We consider here 10 crystals of the CsCl type, whose densities were computed with r2SCAN in the unnamed code and are listed in the table that follows. The mean atomic mass requires no calculation, being determined by the composition.

```
crystal,density (g/cm³),mean atomic mass (u)
LiCl,2.01,21.20
KCl,2.31,37.27
NaCl,2.34,29.22
RbCl,3.30,60.46
TiAl,3.90,37.42
CsCl,3.94,84.18
AlN,3.94,20.49
RbAu,6.82,141.22
ZrC,6.91,51.62
PbTe,8.76,167.40
```

On the whole, crystals with a higher density also have a higher mean atomic mass, though the tendency is not without exceptions. The tendency does not hold for AlN and KCl. Although the density of AlN is higher (3.94 g/cm³ as against 2.31 g/cm³), its mean atomic mass of 20.49 u is lower than the 37.27 u of KCl.

With a volume per atom of 26.8 Å³, against 8.6 Å³ for AlN, KCl is the less dense crystal, and this difference accounts for the result despite the heavier atoms of KCl. A similar departure is seen for ZrC relative to CsCl: with a density of 6.91 g/cm³ against 3.94 g/cm³, ZrC has the higher value, and yet its mean atomic mass is lower, 51.62 u compared with 84.18 u for CsCl. The atoms of CsCl take up more room than those of ZrC, at 35.5 Å³ per atom against 12.4 Å³. That is why CsCl is the less dense of the two, even though its atoms are heavier on average. The 5 crystals that contain chlorine have a mean density of 2.78 g/cm³, the remainder one of 6.07 g/cm³. Replacing one element by the one below it in the same group does not change the density in a consistent direction, as the series LiCl 2.01 g/cm³, NaCl 2.34 g/cm³, KCl 2.31 g/cm³, RbCl 3.30 g/cm³, CsCl 3.94 g/cm³ shows.